The unnamed code was used with PBEsol for all entries. The table holds maximum zone-centre phonon frequency without LO shift and volume per atom. It covers 15 crystals that contain copper.

| crystal | structure | max. phonon at Γ, no LO shift (cm⁻¹) | volume per atom (Å³) |
|---|---|---|---|
| Ni6Cu2C | Fm-3m | 685.4 | 10.15 |
| Cu3N | ReO3 type | 672.6 | 13.34 |
| Cu2HgGeS4 | I-42m | 367.2 | 19.46 |
| Al4CuRu | I422 | 367.1 | 15.06 |
| Al2CoCu | P4/mmm | 362.1 | 12.06 |
| CaCuP | P6_3/mmc | 310.7 | 17.84 |
| Zn2Cu3S5 | I4/mmm | 284.1 | 14.62 |
| Sr2CaMgCu4As4 | C2/m | 240.1 | 19.67 |
| CuAuPd2Sn | P3m1 | 214.8 | 17.49 |
| ZrTaCu2 | P-6m2 | 210.8 | 15.80 |
| CuAgSn2 | Pmm2 | 202.6 | 20.93 |
| CuAg3 | Cu3Au type | 193.3 | 15.40 |
| Cu2Sn3 | P-3m1 | 166.8 | 20.60 |
| In7CuAu4 | P-43m | 162.9 | 22.32 |
| CuAgSn3 | P3m1 | 152.3 | 22.23 |

The volume per atom tends to go against the maximum zone-centre phonon frequency without LO shift. Crystals whose maximum zone-centre phonon frequency without LO shift is higher mostly have a volume per atom that is smaller. An exception is Cu2HgGeS4 compared with Zn2Cu3S5. Its maximum zone-centre phonon frequency without LO shift is higher: 367.2 cm⁻¹ versus 284.1 cm⁻¹. Its volume per atom is larger: 19.46 Å³ versus 14.62 Å³. Sr2CaMgCu4As4 and CuAg3 likewise go against the tendency. The maximum zone-centre phonon frequency without LO shift of Sr2CaMgCu4As4 is 240.1 cm⁻¹, and that of CuAg3 is 193.3 cm⁻¹. The higher maximum zone-centre phonon frequency without LO shift belongs to Sr2CaMgCu4As4. Even so, Sr2CaMgCu4As4 has the larger volume per atom. Its value is 19.67 Å³, compared with 15.40 Å³ for CuAg3. 4 of the crystals contain tin. Their mean maximum zone-centre phonon frequency without LO shift is 184.1 cm⁻¹. For the others it is 350.6 cm⁻¹.